Table of electron affinity, band gap and ionisation energy for films that contain selenium

This memo reports electron affinity, band gap and ionisation energy for 11 films that contain selenium. All values come from PBE0@PBE calculations in GPAW. The structures are relaxed with r2SCAN first and then used as they are.

```
crystal          crystal structure    film  electron affinity (eV)  band gap (eV)  ionisation energy (eV)
TlSe(101)                   I4/mcm   8.1 Å                   3.564           2.26                    5.83
TlAgSe(010)                   Pnma   4.6 Å                   2.524           2.37                    4.89
Pb3Se2S(010)                  Immm   6.0 Å                   2.499           2.68                    5.18
SrSe(110)                rock salt  13.2 Å                   1.687           3.47                    5.15
BaSe(001)                rock salt  13.3 Å                   1.705           3.52                    5.23
CaSe(110)                rock salt  12.5 Å                   1.724           3.67                    5.39
Al2Se3(010)                     Cc   6.7 Å                   3.111           3.69                    6.80
Zn2CdSe3(11-20)               P3m1   4.1 Å                   3.004           3.86                    6.87
MgZnSe2(11-20)                P3m1   8.3 Å                   2.981           4.09                    7.07
Mg3Se2S(11-20)                P3m1   6.2 Å                   2.596           4.38                    6.98
MgBeSe2(11-20)                P3m1   9.7 Å                   2.174           4.62                    6.80
```

MgZnSe2(11-20) has the highest ionisation energy in the table, at 7.07 eV, and TlAgSe(010) the lowest, at 4.89 eV. The ionisation energy and the band gap mostly increase together across the table. Compare TlSe(101) and SrSe(110). The ionisation energy of TlSe(101) is higher, 5.83 eV against 5.15 eV, yet its band gap of 2.26 eV is smaller than the 3.47 eV of SrSe(110). Averaged over the 3 crystals that contain magnesium, the ionisation energy is 6.95 eV. The other crystals average 5.67 eV.